This screening covered 8 films that contain aluminium. Their ionisation energy and electron affinity were computed with r2SCAN in VASP 6.6.1 and are collected in the table. The atomic positions and cell shapes had already been relaxed with LDA, not with the method used for these calculations.

```
crystal	crystal structure	film	ionisation energy (eV)	electron affinity (eV)
AlGa2Sb3(11-20)	P3m1	6.5 Å	4.84	4.80
InAlN2(11-20)	R-3m	9.2 Å	4.50	4.42
AlGa4As3P2(11-20)	R3m	7.8 Å	5.40	4.09
GaAl3As4(010)	Cm	9.9 Å	5.64	3.85
NbAlN2(11-20)	P-3m1	5.8 Å	3.53	3.47
Sc2AlIn3N6(010)	C2/m	9.5 Å	4.09	3.21
NaAlSi(100)	P4/nmm	4.1 Å	3.26	2.69
YScAlN3(11-20)	P3m1	9.5 Å	3.19	1.90
```

AlGa2Sb3(11-20) has the largest electron affinity in the set, at 4.80 eV, while the smallest electron affinity belongs to YScAlN3(11-20), at 1.90 eV. There is a general trend for the electron affinity and the ionisation energy to rise together, although it does not hold for every crystal. AlGa2Sb3(11-20) goes against the trend when set beside GaAl3As4(010). Its electron affinity is larger, 4.80 eV against 3.85 eV, while its ionisation energy is lower, 4.84 eV against 5.64 eV. For the other crystals the mean electron affinity is 3.14 eV, whereas the 3 crystals that contain gallium average 4.25 eV.